# Films with (11-20) faces that contain phosphorus: band gap, surface energy and mean nearest-neighbour distance

With PBEsol in the unnamed plane-wave code, we calculate the band gap, surface energy and mean nearest-neighbour distance of 9 films with (11-20) faces that contain phosphorus and list them below.

\begin{tabular}{lrrrrr}
\hline
crystal & crystal structure & film & band gap (eV) & surface energy (J/m²) & mean nearest-neighbour distance (Å) \\
\hline
In5As3P2(11-20) & R3m & 8.5 Å & 1.0 & 0.6 & 2.56 \\
In2TlP3(11-20) & P3m1 & 6.3 Å & 0.6 & 0.7 & 2.54 \\
Ta2AsP(11-20) & P-6m2 & 6.6 Å & 0.0 & 2.5 & 2.48 \\
Ga2In3As2P3(11-20) & R3m & 6.1 Å & 0.4 & 0.7 & 2.47 \\
AlInAsP(11-20) & R3m & 8.1 Å & 1.3 & 0.6 & 2.43 \\
Al2SbP(11-20) & R3m & 10.3 Å & 0.4 & 0.6 & 2.42 \\
TaWMoP3(11-20) & P3m1 & 8.1 Å & 0.0 & 2.7 & 2.41 \\
Al2GaP3(11-20) & P3m1 & 7.7 Å & 1.2 & 0.9 & 2.33 \\
Ni2AsP(11-20) & P-6m2 & 8.7 Å & 0.0 & 1.2 & 2.25 \\
\hline
\end{tabular}

If we take the 4 crystals that contain indium, their surface energy averages 0.6 J/m². The rest average 1.6 J/m². Where the surface energy is higher, the band gap tends to be smaller. The tendency fails for Al2GaP3(11-20) against Al2SbP(11-20): the surface energy of Al2GaP3(11-20) is higher (0.9 J/m² versus 0.6 J/m²), and still its band gap is larger (1.2 eV versus 0.4 eV).